### Calculated Poisson's ratio, volume per atom, longitudinal speed of sound and Debye temperature for crystals of space group Pm

Take 17 crystals of space group Pm. Their Poisson's ratio, volume per atom, longitudinal speed of sound and Debye temperature were worked out with PET-OMat-S in UPET, and that is what the table shows.

```
crystal        Poisson's ratio  volume per atom (Å³)  longitudinal speed of sound (km/s)  elastic Debye temperature (K)
AlGaIn2Sb4              0.2719                 33.17                                3.72                            215
Ge3PbTe2SeS             0.2946                 27.54                                2.93                            174
Al3In3SbAs2P3           0.2741                 25.71                                4.82                            302
ZrNb3Si4                0.2540                 16.07                                7.04                            530
ZrTa3Si4                0.2682                 15.90                                5.75                            426
Co2Pt2SiGe3             0.3053                 14.68                                4.81                            346
ZrV3Si4                 0.2715                 14.39                                7.28                            556
CoPd3Si4                0.3269                 14.18                                5.71                            399
Ni2Pd2Si3Ge             0.3379                 14.05                                5.42                            372
Ge2SnN4                 0.2773                 14.03                                5.77                            441
YScGa2N4                0.3687                 13.95                                6.15                            391
YInN2                   0.2679                 13.89                                6.13                            475
Ni3PdSi2Ge2             0.3334                 13.67                                5.37                            375
CdCu3O4                 0.4084                 12.51                                4.46                            255
Zr3VB4                  0.1881                 12.49                                7.76                            680
Ta5Nb2WC6               0.3251                 12.36                                5.63                            413
MnRhB2P2                0.3011                 11.14                                7.14                            567
```

- If you run down the column, Zr3VB4 has the highest Debye temperature at 680 K, and Ge3PbTe2SeS has the lowest at 174 K.
- The longitudinal speed of sound and the Debye temperature go the same way on the whole, in that the higher the one, the higher the other, as a rule rather than without fail.
- The tendency does not hold for every pair. YScGa2N4 has the higher longitudinal speed of sound (6.15 km/s against 5.75 km/s for ZrTa3Si4), yet its Debye temperature of 391 K is lower than that of ZrTa3Si4, at 426 K.
- Take ZrV3Si4 556 K, ZrNb3Si4 530 K, ZrTa3Si4 426 K: only one element changes, down its group, and the Debye temperature drops steadily along the way.
- Averaged over the 4 crystals that contain zirconium, the Debye temperature is 548 K. For the remaining ones it is 363 K.